Comparing mean nearest-neighbour distance and density across crystals of space group Cm that contain sulfur

For 15 crystals of space group Cm that contain sulfur, the mean nearest-neighbour distance and density were calculated with Stillinger-Weber. The calculations were done in LAMMPS 22 Jul 2025. The table shows the results. The calculations did not produce the mean atomic mass. It was worked out from the formula.

```
crystal        mean nearest-neighbour distance (Å)  mean atomic mass (u)  density (g/cm³)
ZnCd7S8                                     2.4778                  69.3            4.764
Zn2Cd2SeS3                                  2.4276                  66.3            4.808
ZnCd3SeS3                                   2.4566                  72.2            4.949
Zn5HgSe2S4                                  2.3845                  67.8            5.172
Zn2CdHgS4                                   2.3866                  71.5            5.339
Cd6Te2SeS3                                  2.5907                  92.1            5.436
ZnCd3Se3S                                   2.5145                  83.9            5.446
ZnCd2HgS4                                   2.4312                  77.4            5.449
Zn2Cd4Se5S                                  2.4938                  83.9            5.471
Cd4Se3S                                     2.5748                  89.8            5.535
Zn2Cd2HgSe3S2                               2.4728                  85.7            5.802
ZnHgS2                                      2.4035                  82.5            6.133
ZnCdHg2S4                                   2.4394                  88.4            6.214
Cd4Hg2Se5S                                  2.5944                 106.5            6.470
Hg5SeS4                                     2.5447                 121.0            7.821
```

Most crystals with a higher density also show a higher mean atomic mass. This does not have to hold for every pair. The trend does not hold for ZnHgS2 and Cd6Te2SeS3. ZnHgS2 has a density of 6.133 g/cm³, while Cd6Te2SeS3 has 5.436 g/cm³. However, ZnHgS2 has a mean atomic mass of 82.5 u, which is lower than the 92.1 u of Cd6Te2SeS3. Cd6Te2SeS3 is less dense than ZnHgS2. This happens although the atoms of Cd6Te2SeS3 are heavier. Its volume per atom of 28.1 Å³ is larger than the 22.3 Å³ of ZnHgS2. That volume difference is the whole explanation. I split the table into two groups. The 11 crystals that contain zinc have a mean density of 5.413 g/cm³. For the rest, the mean is 6.316 g/cm³.